Results for crystals of space group I-42m that contain tin: Poisson's ratio, elastic constant C11, transverse speed of sound and elastic constant C12

For 15 crystals of space group I-42m that contain tin, the Poisson's ratio, elastic constant C11, transverse speed of sound and elastic constant C12 were calculated with PBEsol, using VASP. The results are collected in the following table.

```json
[
  {"crystal": "Rb2HgSnTe4", "Poisson's ratio": 0.30, "C11 (GPa)": 29.8, "transverse speed of sound (km/s)": 1.2, "C12 (GPa)": 11.66},
  {"crystal": "Si7Sn", "Poisson's ratio": 0.24, "C11 (GPa)": 139.3, "transverse speed of sound (km/s)": 4.2, "C12 (GPa)": 57.11},
  {"crystal": "Cs2HgSnTe4", "Poisson's ratio": 0.30, "C11 (GPa)": 27.4, "transverse speed of sound (km/s)": 1.1, "C12 (GPa)": 10.38},
  {"crystal": "In2CdSnAs4", "Poisson's ratio": 0.30, "C11 (GPa)": 77.0, "transverse speed of sound (km/s)": 2.1, "C12 (GPa)": 44.50},
  {"crystal": "Cu2ZnSnS4", "Poisson's ratio": 0.33, "C11 (GPa)": 103.3, "transverse speed of sound (km/s)": 2.5, "C12 (GPa)": 68.47},
  {"crystal": "ZnAg2SnS4", "Poisson's ratio": 0.37, "C11 (GPa)": 77.2, "transverse speed of sound (km/s)": 2.0, "C12 (GPa)": 57.85},
  {"crystal": "Li2CdSnS4", "Poisson's ratio": 0.33, "C11 (GPa)": 58.3, "transverse speed of sound (km/s)": 2.1, "C12 (GPa)": 41.63},
  {"crystal": "Ag2HgSnSe4", "Poisson's ratio": 0.39, "C11 (GPa)": 63.3, "transverse speed of sound (km/s)": 1.4, "C12 (GPa)": 48.55},
  {"crystal": "K2HgSnTe4", "Poisson's ratio": 0.28, "C11 (GPa)": 31.5, "transverse speed of sound (km/s)": 1.3, "C12 (GPa)": 13.53},
  {"crystal": "Li2ZnSnS4", "Poisson's ratio": 0.32, "C11 (GPa)": 63.5, "transverse speed of sound (km/s)": 2.4, "C12 (GPa)": 46.54},
  {"crystal": "BeAg2SnSe4", "Poisson's ratio": 0.36, "C11 (GPa)": 69.5, "transverse speed of sound (km/s)": 1.8, "C12 (GPa)": 51.33},
  {"crystal": "BeAg2SnS4", "Poisson's ratio": 0.36, "C11 (GPa)": 82.6, "transverse speed of sound (km/s)": 2.2, "C12 (GPa)": 60.62},
  {"crystal": "CaCu2SnSe4", "Poisson's ratio": 0.42, "C11 (GPa)": 69.9, "transverse speed of sound (km/s)": 1.4, "C12 (GPa)": 57.16},
  {"crystal": "Cu2ZnSnSe4", "Poisson's ratio": 0.33, "C11 (GPa)": 85.8, "transverse speed of sound (km/s)": 2.1, "C12 (GPa)": 55.82},
  {"crystal": "In2CdSnP4", "Poisson's ratio": 0.29, "C11 (GPa)": 92.9, "transverse speed of sound (km/s)": 2.5, "C12 (GPa)": 52.18}
]
```

The values of the transverse speed of sound spanned the range between Cs2HgSnTe4, with 1.1 km/s, and Si7Sn, with 4.2 km/s. Where the transverse speed of sound was higher, the elastic constant C11 was mostly higher too.

An exception was found in Li2CdSnS4 and CaCu2SnSe4. Although the transverse speed of sound was higher for Li2CdSnS4 (2.1 km/s) than for CaCu2SnSe4 (1.4 km/s), the elastic constant C11 of Li2CdSnS4 was lower: 58.3 GPa against 69.9 GPa. Similarly, Li2ZnSnS4 showed a higher transverse speed of sound than ZnAg2SnS4 (2.4 km/s and 2.0 km/s, respectively) and nevertheless an elastic constant C11 that was lower (63.5 GPa and 77.2 GPa). The series K2HgSnTe4 1.3 km/s, Rb2HgSnTe4 1.2 km/s, Cs2HgSnTe4 1.1 km/s showed a steady fall of the transverse speed of sound as one element was replaced by the next one down its group. Such calculations left open whether all these crystals could be made. Some of them had never existed except on paper.